Calculated minimum direct gap, formation energy, mean nearest-neighbour distance and density across crystals of space group P-3m1

VASP 6.6.1 was used to compute the minimum direct gap, formation energy, mean nearest-neighbour distance and density of 15 crystals of space group P-3m1 with r2SCAN. The table collects the results.

| crystal | minimum direct gap (eV) | formation energy (eV/atom) | mean nearest-neighbour distance (Å) | density (g/cm³) |
|---|---|---|---|---|
| CaZn2N2 | 1.13 | -0.570 | 2.17 | 5.355 |
| ScGaBN3 | 0.95 | -0.367 | 1.83 | 4.309 |
| CsRbI2 | 4.38 | -1.848 | 3.77 | 3.579 |
| KIrS2 | 1.68 | -0.870 | 2.60 | 6.013 |
| SrCa2Te3 | 2.95 | -1.956 | 3.23 | 4.445 |
| GaIn2N3 | 1.07 | 0.020 | 2.24 | 8.159 |
| SrCa2N2 | 2.21 | -0.849 | 2.49 | 3.499 |
| Sr2CaS3 | 3.44 | -2.454 | 2.95 | 3.298 |
| Ca2SiO4 | 4.96 | -3.227 | 1.80 | 3.142 |
| Ca2MgO3 | 5.11 | -3.090 | 2.29 | 3.429 |
| Pb3Se2S | 0.68 | -0.677 | 3.04 | 7.878 |
| La2Se2S | 2.16 | -2.275 | 2.97 | 5.376 |
| SnPb2Te2S | 0.57 | -0.476 | 3.09 | 7.335 |
| MgZn2N2 | 0.71 | -0.356 | 2.08 | 5.590 |
| LuYN2 | 0.97 | -2.059 | 2.41 | 8.634 |

In most cases, the crystal with the larger minimum direct gap has the lower formation energy. GaIn2N3 and Pb3Se2S go against the trend. The minimum direct gap is 1.07 eV for GaIn2N3 and 0.68 eV for Pb3Se2S. But the formation energy is 0.020 eV/atom for GaIn2N3 and -0.677 eV/atom for Pb3Se2S, so it is higher for GaIn2N3.

A further case involves SrCa2N2 and LuYN2. With a minimum direct gap of 2.21 eV, SrCa2N2 is ahead of LuYN2, which has 0.97 eV. But the formation energy of SrCa2N2 comes to -0.849 eV/atom, and that of LuYN2 to -2.059 eV/atom. So the formation energy of SrCa2N2 is higher. On average, the formation energy is -0.697 eV/atom for the 6 crystals that contain nitrogen, and -1.875 eV/atom for the others. GaIn2N3 has the highest formation energy in the table, at 0.020 eV/atom. Ca2SiO4 has the lowest, at -3.227 eV/atom.